For 16 crystals of space group Pmm2 I computed Debye temperature and longitudinal speed of sound at the PBEsol level in GPAW. The table gives the values.

```
crystal      elastic Debye temperature (K)  longitudinal speed of sound (km/s)
Si3PbC4                             698.72                                 7.9
Mg3CdTe3Se                          183.06                                 3.7
Cd4TeSeS2                           190.46                                 3.7
Hg4TeSe3                            141.85                                 2.9
AlInSbAs                            257.65                                 4.3
Cd4Te3S                             172.44                                 3.4
TaNb2VN4                            754.82                                 8.2
AlInAsP                             329.52                                 5.2
ZnCdTeSe                            202.72                                 3.7
Al8BiAs7                            342.79                                 5.3
Zn3CdTe3Se                          215.17                                 3.7
Zn3HgTe2Se2                         207.81                                 3.6
B4SbAsP2                            718.94                                 8.2
Al2In2Sb3P                          255.34                                 4.3
TiNbN2                              796.37                                 8.9
Mo2AsP                              521.53                                 6.8
```

Of all the crystals, TiNbN2 has the highest Debye temperature, at 796.37 K, and Hg4TeSe3 has the lowest, at 141.85 K. The Debye temperature and the longitudinal speed of sound tend to rise together: a higher Debye temperature usually comes with a higher longitudinal speed of sound. Zn3HgTe2Se2 and Mg3CdTe3Se are an exception. Zn3HgTe2Se2 has the higher Debye temperature (207.81 K against 183.06 K). Yet its longitudinal speed of sound is lower, at 3.6 km/s against 3.7 km/s. The 7 crystals that contain tellurium have a mean Debye temperature of 187.64 K. The others have a mean of 519.52 K.